Computed values of densities of states near the Fermi level for crystals that contain phosphorus

The table below lists the densities of states near the Fermi level of 6 crystals that contain phosphorus, as calculated with rev-vdW-DF2 in Quantum ESPRESSO. All structures used here had been relaxed beforehand, with PBEsol. The column of mean atomic masses was derived from the formulas, not from the calculations.

| crystal | structure | DOS within 0.2 eV of the Fermi level (states/eV per atom) | mean atomic mass (u) |
|---|---|---|---|
| BaHgP | P6_3/mmc | 0.826 | 123 |
| Ga2InBi2P | I-4m2 | 0.156 | 117 |
| BaInP | P6_3/mmc | 0.469 | 94 |
| InP | rock salt | 0.524 | 73 |
| NbPSe | Immm | 0.469 | 68 |
| InFePN | Pmm2 | 0.489 | 54 |

For the crystals listed here, the density of states near the Fermi level cannot be predicted from the mean atomic mass in any clear way. The density of states near the Fermi level ranges from 0.156 states/eV per atom for Ga2InBi2P to 0.826 states/eV per atom for BaHgP.